### Calculated defect formation energy, outward shift of the neighbours and maximum shift of a host atom of point defects in crystals that contain tellurium

We list 13 point defects in crystals that contain tellurium in the table below. Each row shows the defect formation energy, outward shift of the neighbours and maximum shift of a host atom of one crystal. These values were computed with PET-OMat-S in UPET.

```
crystal,crystal structure,defect,defect formation energy (eV),mean outward shift of neighbours (Å),max. shift of a host atom (Å)
BiSb3Te3Se3,–,"Se-on-Sb antisite (next to 3 Se), sheet, cell of 20 atoms",1.056,0.322,0.939
Ge4Te3Se,Pm,"Te vacancy (site 2 of 2), cell of 31 atoms",1.978,-0.279,0.776
Zn4CdTe4Se,R3m,"Te vacancy (site 2 of 4), cell of 29 atoms",1.757,-0.378,0.701
Ba4In2Te2S5,P4/mbm,"In vacancy, cell of 25 atoms",4.239,-0.271,0.376
Bi3SbTe6,–,"Te-on-Bi antisite (site 1 of 3), sheet, cell of 20 atoms",1.076,-0.004,0.336
Mg2CdHgTe4,Pm,"Te-on-Hg antisite, cell of 32 atoms",1.471,0.199,0.280
Pb2TeSe,C2/m,"Se-on-Pb antisite (site 1 of 2), cell of 36 atoms",1.928,-0.007,0.269
NiTeSe,P3m1,"Se vacancy, cell of 26 atoms",0.963,0.188,0.222
Cd4Hg2TeS5,Cm,"Cd vacancy (site 1 of 4), cell of 23 atoms",3.359,-0.040,0.210
BiSbTe3,–,"Te vacancy (next to 2 Bi and 1 Sb), sheet, cell of 19 atoms",1.340,-0.053,0.184
ReTeS,F-43m,"Re vacancy, cell of 23 atoms",2.485,-0.101,0.144
Zn2Cd2Te3Se,Pmm2,"Te-on-Se antisite, cell of 32 atoms",0.361,0.135,0.141
Cr2TeSe,P-3m1,"Te-on-Se antisite, cell of 32 atoms",0.449,0.086,0.089
```

The In vacancy in Ba4In2Te2S5 has the highest defect formation energy in the table, at 4.239 eV. The Te-on-Se antisite in Zn2Cd2Te3Se has the lowest, at 0.361 eV. As a rule, a higher defect formation energy goes with a smaller outward shift of the neighbours in this table. The Cd vacancy in Cd4Hg2TeS5 and the Te vacancy in Zn4CdTe4Se go against this tendency. The defect formation energy of the Cd vacancy in Cd4Hg2TeS5 is higher, at 3.359 eV against 1.757 eV. Yet its outward shift of the neighbours is larger, at −0.040 Å against −0.378 Å. Likewise, the Se-on-Sb antisite in BiSb3Te3Se3 has a higher defect formation energy than the Te-on-Se antisite in Zn2Cd2Te3Se, with 1.056 eV against 0.361 eV. Despite this, the outward shift of the neighbours of the Se-on-Sb antisite in BiSb3Te3Se3 is larger than that of the Te-on-Se antisite in Zn2Cd2Te3Se, with 0.322 Å against 0.135 Å. The 3 crystals that contain sulfur have a mean defect formation energy of 3.361 eV. The remaining crystals have a mean of 1.238 eV.

The defects are neutral. Their energies are for atoms exchanged with the pure elements.